Calculated band gaps of crystals of space group P-6m2 that contain oxygen

The table below lists the band gaps of 6 crystals of space group P-6m2 that contain oxygen, calculated with LDA in CP2K 2026.2. All calculations start from structures relaxed beforehand with PBEsol. The mean atomic mass follows from the chemical formula, so it does not depend on the calculations.

```json
[
  {"crystal": "YSc2AlO6", "mean atomic mass (u)": 30.18, "band gap (eV)": 3.3},
  {"crystal": "Sc2AlGaO6", "mean atomic mass (u)": 28.26, "band gap (eV)": 3.1},
  {"crystal": "Y2ScAlO6", "mean atomic mass (u)": 34.57, "band gap (eV)": 3.0},
  {"crystal": "Sc2AlInO6", "mean atomic mass (u)": 32.77, "band gap (eV)": 2.4},
  {"crystal": "Y2GaInO6", "mean atomic mass (u)": 45.83, "band gap (eV)": 2.3},
  {"crystal": "Sc2AlBiO6", "mean atomic mass (u)": 42.19, "band gap (eV)": 1.8}
]
```

Among these crystals, YSc2AlO6 has the largest band gap, at 3.3 eV, and Sc2AlBiO6 the smallest, at 1.8 eV. The table shows a tendency for the mean atomic mass to be lower in crystals whose band gap is larger. The comparison of YSc2AlO6 with Sc2AlGaO6 departs from the trend: the band gap is 3.3 eV for YSc2AlO6 and 3.1 eV for Sc2AlGaO6, but the mean atomic mass is 30.18 u and 28.26 u, so YSc2AlO6 has the higher value.